### The band gap, ionisation energy and electron affinity of films that contain oxygen

The band gap, ionisation energy and electron affinity of 12 films that contain oxygen were computed with HISS+SOC. The unnamed code was used for all runs, and the table shows the results. All structures come from an earlier relaxation with HSE06.

\begin{tabular}{lrrrrr}
\hline
crystal & crystal structure & film & band gap (eV) & ionisation energy (eV) & electron affinity (eV) \\
\hline
HfO2(010) & Pnma & 6.6 Å & 7.404 & 9.7 & 2.29 \\
ScZrTaO6(100) & P4\_2nm & 4.8 Å & 6.321 & 9.5 & 3.20 \\
TaGaO4(010) & P2/c & 16.7 Å & 5.842 & 9.5 & 3.62 \\
NbGaO4(001) & P2/c & 12.4 Å & 5.081 & 8.6 & 3.51 \\
CaSnO3(10-11) & R-3 & 18.2 Å & 4.666 & 6.7 & 2.00 \\
BiVO4(100) & I4\_1/amd & 7.3 Å & 4.649 & 8.7 & 4.05 \\
Ba3Lu2O6(101) & I4/mmm & 12.6 Å & 4.442 & 5.4 & 0.98 \\
Bi2SeO6(110) & Ccce & 10.7 Å & 4.196 & 8.0 & 3.79 \\
InBiO3(11-20) & R3c & 8.8 Å & 4.019 & 7.3 & 3.28 \\
CdSnO3(11-20) & R3c & 11.1 Å & 3.120 & 8.1 & 4.97 \\
Ca2PtO4(100) & Pbam & 8.6 Å & 2.033 & 5.7 & 3.68 \\
Ba4P2O(110) & Cmce & 6.5 Å & 1.391 & 2.8 & 1.44 \\
\hline
\end{tabular}

The ionisation energy and the band gap tend to rise together. A higher ionisation energy usually comes with a larger band gap. CdSnO3(11-20) and CaSnO3(10-11) break the tendency. With 8.1 eV, CdSnO3(11-20) has a higher ionisation energy than CaSnO3(10-11), which has 6.7 eV. Yet the band gap of CdSnO3(11-20), 3.120 eV, is smaller than that of CaSnO3(10-11), 4.666 eV.